For 11 crystals of space group P-4m2, the density, formation energy and mean nearest-neighbour distance were calculated with PBE. The program used was VASP. The table below shows the results.

| crystal | density (g/cm³) | formation energy (eV/atom) | mean nearest-neighbour distance (Å) |
|---|---|---|---|
| SnGeSiC | 5.135 | 0.515 | 2.2265 |
| SrNi2Sb2 | 6.659 | −0.167 | 2.6811 |
| EuLu3Cd2Hg2 | 10.499 | −0.366 | 3.1909 |
| Ca2Sn3Pb3 | 7.575 | −0.353 | 3.4328 |
| PtIrMo6 | 12.792 | −0.111 | 2.5630 |
| ZnGeAs2 | 5.080 | −0.138 | 2.4689 |
| HfTiTe4 | 7.055 | −0.403 | 2.8616 |
| NbV5Sn2 | 7.625 | −0.066 | 2.5266 |
| LiInSnSb2 | 4.668 | −0.052 | 2.9966 |
| K3NaSe2 | 2.297 | −1.064 | 3.2540 |
| ScInHgC2 | 7.202 | 0.883 | 2.4204 |

When the crystals are compared by formation energy, those with a higher formation energy mostly have a smaller mean nearest-neighbour distance. Compare LiInSnSb2 and ZnGeAs2. LiInSnSb2 has the higher formation energy, −0.052 eV/atom against −0.138 eV/atom. Its mean nearest-neighbour distance, however, is larger: 2.9966 Å against 2.4689 Å. Of all crystals in the table, ScInHgC2 has the highest formation energy and K3NaSe2 the lowest.